**Crystals that contain hydrogen: volume per atom and density**

The table lists volume per atom and density for 17 crystals that contain hydrogen, calculated with PET-OMat-S+D3(BJ) in UPET. Mean atomic mass comes from the formula, not from the calculations.

| crystal | structure | volume per atom (Å³) | mean atomic mass (u) | density (g/cm³) |
|---|---|---|---|---|
| BaCdFeH6 | F-43m | 10.7 | 34.6 | 5.4 |
| Na5PH2 | P4/mmm | 20.6 | 18.5 | 1.5 |
| GaHO2 | Pmn2_1 | 8.1 | 25.7 | 5.3 |
| K2Na2H4SeS3 | Cm | 20.0 | 25.3 | 2.1 |
| KH | rock salt | 21.8 | 20.1 | 1.5 |
| AlH3O3 | P2_1/c | 7.2 | 11.1 | 2.6 |
| RbKH2 | P4/mmm | 24.1 | 31.6 | 2.2 |
| CsNaMnH6 | F-43m | 16.0 | 24.1 | 2.5 |
| GaH3O3 | P2_1/c | 7.9 | 17.2 | 3.6 |
| SnH4 | Pban | 15.1 | 24.5 | 2.7 |
| H3CCl | P2_1/c | 12.8 | 10.1 | 1.3 |
| Au5HCl4 | I4/mmm | 23.9 | 112.8 | 7.8 |
| Sr2H3I | P-3m1 | 19.1 | 50.9 | 4.4 |
| Ca2HN | P-3m1 | 15.7 | 23.8 | 2.5 |
| LiH3CO3 | Pna2_1 | 9.5 | 8.7 | 1.5 |
| CdH6C2 | P2_1/c | 10.2 | 15.8 | 2.6 |
| HgH4C3I2N | P-1 | 17.5 | 46.2 | 4.4 |

As mean atomic mass rises, density mostly rises too. Against this tendency, the mean atomic mass of K2Na2H4SeS3 exceeds that of GaH3O3 (25.3 u against 17.2 u), while its density is lower: 2.1 g/cm³ against 3.6 g/cm³. More room per atom makes K2Na2H4SeS3 the less dense crystal: 20.0 Å³, against 7.9 Å³ for GaH3O3. That more than offsets its heavier atoms. GaHO2 and K2Na2H4SeS3 have nearly the same mean atomic mass (25.7 u and 25.3 u) but clearly different densities (5.3 g/cm³ and 2.1 g/cm³). Some of these crystals exist only on paper, and calculations like these do not show which can be made.